# Crystals of space group Cmmm: formation energy and effective hole mass

Calculated formation energy and effective hole mass are given for 6 crystals of space group Cmmm, using LDA as implemented in Quantum ESPRESSO 7.5.

| crystal | formation energy (eV/atom) | hole mass (mₑ) |
|---|---|---|
| SiCO4 | -1.344 | 1.450 |
| LiLa4AgO8 | -2.948 | 1.306 |
| ZrGeO4 | -2.810 | 1.671 |
| TiSiO4 | -3.236 | 1.741 |
| Ta2O5 | -3.161 | 2.078 |
| BaZr2PbO6 | -3.224 | 0.536 |

Within this table, formation energy gives little indication of effective hole mass. The highest formation energy in the table belongs to SiCO4 (-1.344 eV/atom), the lowest to TiSiO4 (-3.236 eV/atom).